The table lists transverse speed of sound, density of states near the Fermi level, density and longitudinal speed of sound for 6 crystals with the fcc structure. All values were calculated with LDA in CP2K. With LDA, calculated volumes usually fall slightly below measured ones. The densities come out slightly high.

```
crystal	transverse speed of sound (km/s)	DOS within 0.2 eV of the Fermi level (states/eV per atom)	density (g/cm³)	longitudinal speed of sound (km/s)
Ag	1.88	0.256	11.0	4.13
Cu	2.55	0.286	9.5	5.25
Co	3.53	1.096	9.6	6.60
Mn	4.02	1.393	9.0	7.74
Ti	2.47	1.574	4.9	5.78
Ni	3.42	1.591	9.7	6.51
```

Mn has the highest longitudinal speed of sound in the table, 7.74 km/s. The lowest longitudinal speed of sound belongs to Ag, with 4.13 km/s. Crystals with a higher transverse speed of sound mostly have a higher longitudinal speed of sound as well. Compare Cu and Ti. For Cu, the transverse speed of sound is 2.55 km/s, for Ti it is 2.47 km/s. So the transverse speed of sound of Cu is higher. But the longitudinal speed of sound of Cu, 5.25 km/s, is lower than that of Ti, 5.78 km/s.